The lattice parameter a, lattice parameter b and band gap of crystals of space group C222 that contain phosphorus

Calculated lattice parameter a, lattice parameter b and band gap are given for 7 crystals of space group C222 that contain phosphorus. The calculations were done with r2SCAN in the unnamed code.

| crystal | a (Å) | b (Å) | band gap (eV) |
|---|---|---|---|
| In6SbAsP4 | 6.0485 | 18.13 | 0.469 |
| In6AsP5 | 5.9402 | 17.82 | 0.859 |
| Al2Ga4As5P | 5.6352 | 16.90 | 1.598 |
| Ga2InP3 | 5.5978 | 16.79 | 1.584 |
| Al5InP6 | 5.5467 | 16.63 | 1.947 |
| AlGa5P6 | 5.4567 | 16.37 | 1.879 |
| Al2Ga4P3N3 | 4.9722 | 14.65 | 1.413 |

At the top of the range in lattice parameter b stands In6SbAsP4, with 18.13 Å. At the bottom stands Al2Ga4P3N3, with 14.65 Å. The order by lattice parameter a and the order by lattice parameter b are identical, without exception.